Calculated values of work function, mean nearest-neighbour distance and surface energy for films with (100) faces

Here I collect 11 films with (100) faces and give their work function, mean nearest-neighbour distance and surface energy, each calculated with PBE using Quantum ESPRESSO 7.5.

```
crystal	crystal structure	film	work function (eV)	mean nearest-neighbour distance (Å)	surface energy (J/m²)
NiPtGe2(100)	Pmn2_1	3.6 Å	4.9	2.49	0.9
B3AsN2(100)	C2/m	16.2 Å	4.8	1.59	0.2
Ti2O3(100)	Pnma	11.8 Å	4.5	2.00	1.2
CoAuGe2(100)	Pmn2_1	3.6 Å	4.5	2.36	0.8
InNi2Bi(100)	Pmn2_1	6.1 Å	4.3	2.58	0.9
Ta2WMo2(100)	C2/m	6.5 Å	4.0	2.64	3.1
CdPtPb(100)	P4/nmm	9.5 Å	4.0	2.77	0.5
NbMo(100)	Cmmm	6.5 Å	3.8	2.65	3.1
Ti2NbN3(100)	C2/m	12.9 Å	2.9	2.07	1.2
La2Sb(100)	I4/mmm	7.0 Å	2.8	3.31	0.8
SrLaBi(100)	I4/mmm	4.9 Å	2.7	3.37	0.6
```

As a tendency, the work function falls as the mean nearest-neighbour distance rises in this table. Compare InNi2Bi(100) with Ti2NbN3(100). Although InNi2Bi(100) has the larger mean nearest-neighbour distance, 2.58 Å against 2.07 Å, its work function of 4.3 eV is larger than that of Ti2NbN3(100), 2.9 eV. Of all the crystals here, SrLaBi(100) has the largest mean nearest-neighbour distance (3.37 Å), while B3AsN2(100) has the smallest (1.59 Å).